Here you find 18 crystals of space group P2/c. For each of them, the minimum direct gap and mean nearest-neighbour distance were calculated with PBEsol in VASP, and the table shows the results.

```
crystal    minimum direct gap (eV)  mean nearest-neighbour distance (Å)
ZrGeO4                         3.5                               1.9148
YTaSe4                         0.7                               2.5664
ZnTeO4                         1.0                               1.9305
MgWO4                          3.4                               1.8824
TaBi2SbO8                      2.6                               1.9567
ScTaO4                         4.1                               1.9554
ZrSiO4                         3.8                               1.8196
ScNbO4                         3.6                               1.9401
AlAgMo2O8                      1.8                               1.8525
YTaO4                          4.4                               1.9781
TiSiO4                         2.7                               1.8126
VInO4                          1.6                               1.8381
NbAlO4                         3.4                               1.8929
LaTaO4                         4.1                               2.0061
TaNbBi2O8                      3.3                               1.9355
HfGeO4                         3.6                               1.9126
HfTiO4                         2.9                               1.9448
NaAuTe4                        0.5                               2.7430
```

For these crystals, knowing the mean nearest-neighbour distance tells you little about the minimum direct gap. The series ScTaO4 1.9554 Å, YTaO4 1.9781 Å, LaTaO4 2.0061 Å replaces one element by the next one down its group, and each replacement raises the mean nearest-neighbour distance.